Values for electron affinity, band gap and ionisation energy of 8 films that contain yttrium come from PBEsol calculations run in VASP. Relaxation was done separately, with PBE.

\begin{tabular}{lrrrrr}
\hline
crystal & crystal structure & film & electron affinity (eV) & band gap (eV) & ionisation energy (eV) \\
\hline
YN(001) & rock salt & 12.3 Å & 3.13 & 0.153 & 3.29 \\
Y2O3(0001) & R-3c & 10.1 Å & 1.14 & 2.423 & 3.56 \\
Li3YBi2(10-10) & P-3m1 & 8.1 Å & 3.38 & 0.214 & 3.59 \\
YSc2InN4(110) & – & 10 Å, In at the surface & 3.92 & 0.374 & 4.29 \\
YScO3(11-20) & P3m1 & 5.3 Å & 1.53 & 2.830 & 4.36 \\
YSc2GaN4(110) & – & 10 Å, Ga at the surface & 4.56 & 0.239 & 4.80 \\
LuYSe2F2(11-20) & R-3m & 8.1 Å & 3.10 & 2.210 & 5.31 \\
YTaO4(010) & P2/c & 5.5 Å & 3.08 & 4.606 & 7.68 \\
\hline
\end{tabular}

At 4.56 eV, the electron affinity of YSc2GaN4(110) is the largest here. The electron affinity of Y2O3(0001), 1.14 eV, is the smallest. A larger band gap usually goes with a smaller electron affinity.

Compare YSc2InN4(110) and YN(001): the band gap of YSc2InN4(110) is larger (0.374 eV against 0.153 eV), while its electron affinity is larger (3.92 eV against 3.13 eV). A further case is YTaO4(010), whose band gap of 4.606 eV is larger than the 2.423 eV of Y2O3(0001), even though its electron affinity of 3.08 eV is larger than the 1.14 eV of Y2O3(0001). Mean electron affinity: 1.92 eV for the 3 crystals that contain oxygen, 3.62 eV for the others.